**Calculated effective electron mass and band gap for crystals that contain oxygen**

In this exercise we look at 8 crystals that contain oxygen. Their effective electron mass and band gap were calculated with GLLB-SC, using GPAW, and are listed in the table. Before these calculations, the structures had been relaxed with another method, r2SCAN.

```
crystal             electron mass (mₑ)  band gap (eV)
NaNO2 (Imm2)                     4.226          4.483
Ba3MgNb2O9 (P-3m1)               0.928          5.233
BaSrTi2O6 (Pmma)                 0.757          3.797
SiGeO4 (Pmma)                    0.583          7.238
SiO2 (P6_222)                    0.565          9.826
Rb3BrO (Pm-3m)                   0.447          3.570
HfSnO4 (P4/nbm)                  0.433          5.456
SnPbO3 (Amm2)                    0.311          2.871
```

For the effective electron mass, the extremes are NaNO2 at 4.226 mₑ and SnPbO3 at 0.311 mₑ. Comparing the effective electron mass with the band gap does not reveal any clear pattern here.